The bulk modulus, minimum optical phonon frequency and density shown here for 8 crystals of three elements were obtained by calculation, with PET-MAD-S 1.6 as the method and UPET as the program. Unlike the other columns, the mean atomic mass needs no calculation beyond the chemical formula.

| crystal | mean atomic mass (u) | bulk modulus (GPa) | min. optical phonon at Γ (cm⁻¹) | density (g/cm³) |
|---|---|---|---|---|
| Ti4BN3 (Pm-3m) | 30.5 | 252.2 | 236.04 | 5.09 |
| Al2AsP (R3m) | 40.0 | 72.9 | 90.70 | 3.06 |
| Ga2In3N5 (Imm2) | 55.4 | 155.0 | 83.16 | 6.68 |
| WMo2N3 (P6_3/mmc) | 69.6 | 308.8 | 69.33 | 11.57 |
| WPbO5 (Pc) | 67.3 | 124.0 | 43.04 | 8.13 |
| GePb5C4 (Imm2) | 115.7 | 71.0 | 43.04 | 9.10 |
| Na2In2S3 (C2/m) | 53.1 | 32.7 | -66.43 | 3.59 |
| K4AsF (R-3m) | 41.7 | 19.1 | -97.13 | 2.34 |

The minimum optical phonon frequency spans from -97.13 cm⁻¹ for K4AsF up to 236.04 cm⁻¹ for Ti4BN3. As a rule, though not a strict one, the crystals with a higher minimum optical phonon frequency are also those with a higher bulk modulus. The tendency does not always hold. For Al2AsP the minimum optical phonon frequency is 90.70 cm⁻¹, for WMo2N3 it is 69.33 cm⁻¹. The bulk modulus of Al2AsP is 72.9 GPa, which is lower than the 308.8 GPa of WMo2N3. The mean minimum optical phonon frequency is 129.51 cm⁻¹ for the 3 crystals that contain nitrogen and 2.64 cm⁻¹ for all the others.

One point about the table: negative values are the usual way of writing imaginary frequencies, and their presence means the structure is not stable in this form.